Using PBE+U in VASP, we computed the band gap on the k-point mesh, formation energy and volume per atom of 13 crystals of space group C2/c. The table summarizes what came out. Gaps under 0.1 eV are given as zero. The mean atomic mass follows from the formula, so it does not depend on the method used.

| crystal | gap on the k-point mesh (eV) | mean atomic mass (u) | formation energy (eV/atom) | volume per atom (Å³) |
|---|---|---|---|---|
| Ba3CoIrO6 | 0.0 | 69.0 | -2.28 | 15.67 |
| Sr3LaVO6 | 1.9 | 49.9 | -3.13 | 15.36 |
| NaMnF5 | 1.0 | 24.7 | -2.69 | 14.34 |
| EuAl2Ga2O7 | 0.7 | 38.1 | -2.95 | 14.10 |
| MnSbO2F2 | 0.6 | 41.1 | -2.31 | 13.91 |
| SrCa3CrO6 | 1.3 | 32.3 | -2.92 | 13.52 |
| LiMn3F7 | 2.5 | 27.7 | -2.88 | 13.43 |
| VTlGeO5 | 0.0 | 51.0 | -1.93 | 13.04 |
| Ta2MnZn2O8 | 3.0 | 52.0 | -2.68 | 12.01 |
| MnCoSi2O6 | 2.7 | 26.6 | -2.62 | 11.89 |
| Ca3CrNiO6 | 0.3 | 29.7 | -2.55 | 11.67 |
| YVRu2O7 | 0.0 | 41.3 | -2.22 | 11.33 |
| NbMn2NiO8 | 0.0 | 32.5 | -1.84 | 10.50 |

In most rows, a larger band gap on the k-point mesh is paired with a lower formation energy. Treat this as a tendency, not a rule. A counterexample: MnCoSi2O6 (band gap on the k-point mesh 2.7 eV, formation energy -2.62 eV/atom) and EuAl2Ga2O7 (band gap on the k-point mesh 0.7 eV, formation energy -2.95 eV/atom). The band gap on the k-point mesh of MnCoSi2O6 is larger, yet its formation energy is higher. A second exception is Ta2MnZn2O8, which has a larger band gap on the k-point mesh than Sr3LaVO6 (3.0 eV against 1.9 eV), yet its formation energy is higher than that of Sr3LaVO6 (-2.68 eV/atom against -3.13 eV/atom). The 6 crystals that contain manganese have a mean band gap on the k-point mesh of 1.6 eV. The others average 0.6 eV.